# Crystals of space group P4/nmm that contain nitrogen: computed elastic constant C44, Poisson's ratio and transverse speed of sound

This entry collects elastic constant C44, Poisson's ratio and transverse speed of sound of 10 crystals of space group P4/nmm that contain nitrogen, each obtained with PET-OMat-S in UPET 0.3.1.

```
crystal  C44 (GPa)  Poisson's ratio  transverse speed of sound (km/s)
ScInN2         124           0.2463                              4.13
TaRuN          137           0.2620                              3.46
NbRuN          132           0.2694                              3.99
LaVBN           74           0.2722                              3.39
NbMoN          111           0.2837                              3.99
TaVN            99           0.2914                              3.36
HfNbN           96           0.2947                              3.00
TaSN            71           0.3158                              2.94
TaSeN           63           0.3174                              2.55
TaNbN           69           0.3518                              2.62
```

Where the elastic constant C44 is higher, the Poisson's ratio is mostly lower. The tendency does not hold for TaVN and LaVBN. With a higher elastic constant C44 (99 GPa against 74 GPa), TaVN still has a higher Poisson's ratio (0.2914 against 0.2722). The elastic constant C44 ranges from 63 GPa for TaSeN to 137 GPa for TaRuN.